# Work function, surface energy and mean nearest-neighbour distance of films with (100) faces

Values: work function, surface energy and mean nearest-neighbour distance of 17 films with (100) faces, obtained from LDA calculations run in GPAW 26.7.0.

\begin{tabular}{lrrrrr}
\hline
crystal & crystal structure & film & work function (eV) & surface energy (J/m²) & mean nearest-neighbour distance (Å) \\
\hline
Rb2PdTe2(100) & Immm & 8.0 Å & 3.121 & 0.656 & 2.87 \\
K2NiAs2(100) & Cmcm & 9.6 Å & 3.159 & 0.421 & 2.65 \\
NaAlSi(100) & P4/nmm & 10.2 Å & 3.782 & 0.754 & 2.67 \\
SrAg2Sn2(100) & I4/mmm & 6.9 Å & 4.186 & 0.935 & 2.82 \\
ZrTiSi3Ge(100) & C2 & 8.6 Å & 4.297 & 1.800 & 2.52 \\
WMo(100) & Cmmm & 10.9 Å & 4.343 & 4.095 & 2.64 \\
Al5In2(100) & C2/m & 4.5 Å & 4.359 & 0.976 & 2.79 \\
CaBe2Ge2(100) & P4/nmm & 5.9 Å & 4.391 & 1.190 & 2.44 \\
Ga3Ru(100) & P4\_2/mnm & 12.8 Å & 4.504 & 2.244 & 2.42 \\
TiBrCl(100) & P4/nmm & 8.8 Å & 4.520 & 0.298 & 2.48 \\
ZrSiS(100) & P4/nmm & 5.3 Å & 4.603 & 2.073 & 2.52 \\
NiPtGe2(100) & Pmn2\_1 & 5.3 Å & 4.843 & 1.629 & 2.35 \\
MoSiGe(100) & Pmn2\_1 & 8.4 Å & 4.880 & 2.358 & 2.49 \\
W3Si4Ge2(100) & C2/m & 17.8 Å & 4.882 & 2.581 & 2.54 \\
NiAs2(100) & Pnnm & 7.0 Å & 5.064 & 1.672 & 2.25 \\
PdSe2(100) & Pa-3 & 12.4 Å & 5.077 & 0.455 & 2.45 \\
PtGe(100) & Pnma & 5.7 Å & 5.230 & 1.645 & 2.45 \\
\hline
\end{tabular}

Broadly, mean nearest-neighbour distance and work function run opposite, so a larger mean nearest-neighbour distance usually means a smaller work function. W3Si4Ge2(100) goes against this: its mean nearest-neighbour distance is larger than that of CaBe2Ge2(100) (2.54 Å against 2.44 Å), yet its work function is larger (4.882 eV against 4.391 eV).